**Crystals of space group P4/mmm that contain sulfur: lattice parameter a and formation energy**

This screening covers 7 crystals of space group P4/mmm that contain sulfur. For each crystal, the lattice parameter a and formation energy were computed at the PBE+D3 level using CP2K.

| crystal | a (Å) | formation energy (eV/atom) |
|---|---|---|
| BaSiSO2 | 4.03 | -1.69 |
| BaGeSO2 | 4.18 | -1.46 |
| BaSnSO2 | 4.29 | -1.59 |
| BaPbSO2 | 4.46 | -1.31 |
| Zn4P2S | 5.01 | -0.07 |
| Zn4As2S | 5.15 | -0.05 |
| Zn4Bi2S | 5.60 | 0.20 |

Of all crystals listed, Zn4Bi2S has the largest lattice parameter a (5.60 Å). BaSiSO2 has the smallest lattice parameter a (4.03 Å). Crystals with a larger lattice parameter a tend to have a higher formation energy. The trend is not strict.

An example against the trend is BaSnSO2. Its lattice parameter a of 4.29 Å exceeds the 4.18 Å of BaGeSO2. Its formation energy of -1.59 eV/atom is nonetheless lower than that of BaGeSO2, which is -1.46 eV/atom. Splitting the table helps here. The 4 crystals that contain oxygen average 4.24 Å in lattice parameter a, and the rest average 5.25 Å. The lattice parameter a grows steadily along BaSiSO2 4.03 Å, BaGeSO2 4.18 Å, BaSnSO2 4.29 Å, BaPbSO2 4.46 Å. Only one element changes, moving down a single group.